## Computed densities for crystals that contain silicon

Calculations with MACE-MPA-0, run in MACE, provide the densities of the 8 crystals that contain silicon below. The formula of each crystal fixes its mean atomic mass, so this column is not a calculated result.

\begin{tabular}{lrrr}
\hline
crystal & structure & mean atomic mass (u) & density (g/cm³) \\
\hline
MgZnSi2N4 & P2\_1 & 25 & 3.90 \\
SnSiO4 & P4\_122 & 35 & 2.59 \\
In2Si2O7 & C2/m & 36 & 4.83 \\
Sc2SiGe & Amm2 & 48 & 4.25 \\
Si2Ge5C & P3m1 & 54 & 4.52 \\
BaSi & Cmcm & 83 & 4.34 \\
PtSi2 & Pnnm & 84 & 8.50 \\
Ti2Pt2SiGe & P-4m2 & 98 & 9.25 \\
\hline
\end{tabular}

At 9.25 g/cm³, the density of Ti2Pt2SiGe is the highest in the table. The lowest density belongs to SnSiO4, with 2.59 g/cm³. Crystals with a higher mean atomic mass tend to have a higher density as well, though not in every case. Compared with In2Si2O7, BaSi has a higher mean atomic mass (83 u against 36 u) and still a density that is lower (4.34 g/cm³ against 4.83 g/cm³). Although the atoms of BaSi are heavier, BaSi is the less dense of the two, because its atoms take up more room: 31.6 Å³ per atom against 12.4 Å³ for In2Si2O7. The mean atomic mass hardly differs between BaSi and PtSi2, at 83 u and 84 u, while the density differs clearly, at 4.34 g/cm³ and 8.50 g/cm³.